### Crystals that contain aluminium, with calculated mean nearest-neighbour distance and effective electron mass

Listed here are 11 crystals that contain aluminium together with their mean nearest-neighbour distance and effective electron mass. The values were computed with WC in SIESTA.

| crystal | structure | mean nearest-neighbour distance (Å) | electron mass (mₑ) |
|---|---|---|---|
| Al3Ga3As4P2 | Cm | 2.4127 | 0.130 |
| AlInS3 | R-3 | 2.4402 | 0.125 |
| Li3AlGa2S3O3 | P1 | 2.0329 | 0.803 |
| Al2CdS4 | I-4 | 2.3175 | 0.258 |
| GaAlAs2 | Cm | 2.4665 | 0.070 |
| Al4Sb3P | P-43m | 2.5296 | 0.199 |
| Sc4AlGa2InN8 | Cm | 2.1600 | 0.392 |
| AlInO3 | R-3 | 1.9525 | 0.257 |
| Sc2AlGaN4 | Cm | 2.1160 | 0.392 |
| Sc2AlGaO6 | R3 | 1.9429 | 0.661 |
| AlGaAu2S4 | I-4 | 2.3405 | 0.102 |

The effective electron mass ranges from 0.070 mₑ for GaAlAs2 to 0.803 mₑ for Li3AlGa2S3O3. The data indicate that a smaller effective electron mass is usually found alongside a larger mean nearest-neighbour distance.

One departure from this concerns Al4Sb3P and AlGaAu2S4. Although the mean nearest-neighbour distance of Al4Sb3P is larger, at 2.5296 Å against 2.3405 Å, its effective electron mass is larger, at 0.199 mₑ against 0.102 mₑ. A nearly equal mean nearest-neighbour distance (1.9525 Å for AlInO3, 1.9429 Å for Sc2AlGaO6) does not bring an equal effective electron mass here: the values are 0.257 mₑ and 0.661 mₑ.